## Mean nearest-neighbour distance and surface energy of films that contain oxygen

Calculations with rigid-ion Morse in LAMMPS 22 Jul 2025 gave the mean nearest-neighbour distance and surface energy of 14 films that contain oxygen. The table below shows the results.

| crystal | crystal structure | film | mean nearest-neighbour distance (Å) | surface energy (J/m²) |
|---|---|---|---|---|
| TiSiO4(100) | Cmmm | 6.2 Å | 1.743 | 1.8 |
| Al2O3(0001) | R-3c | 8.7 Å | 1.751 | 2.7 |
| MgGeO3(001) | Pnma | 9.9 Å | 1.896 | 2.0 |
| ScAlMgO4(11-20) | R3m | 8.2 Å | 1.896 | 1.6 |
| SnO2(110) | rutile | 10.2 Å | 2.005 | 1.9 |
| GeSnO4(001) | I4_1/a | 5.4 Å | 1.790 | 1.0 |
| Mg3Zn2O5(100) | C2/m | 4.3 Å | 1.917 | 2.9 |
| MgO(001) | Pm-3n | 6.6 Å | 1.941 | 1.6 |
| ZrO2(010) | P2_1/c | 7.9 Å | 2.052 | 3.8 |
| Ca3MnO4(010) | C2/m | 8.3 Å | 2.268 | 1.5 |
| ZrGeO4(010) | Cmmm | 16.9 Å | 1.920 | 2.2 |
| Ba2SnO4(001) | I4/mmm | 13.4 Å | 2.269 | 0.6 |
| MgZn5O6(100) | C2 | 9.7 Å | 1.931 | 1.3 |
| Mg2ZnO3(100) | P2_1/m | 10.2 Å | 1.993 | 2.7 |

These crystals show no clear trend in the mean nearest-neighbour distance with the surface energy. Averaged over the 3 crystals that contain tin, the surface energy is 1.2 J/m². Averaged over the others, it is 2.2 J/m².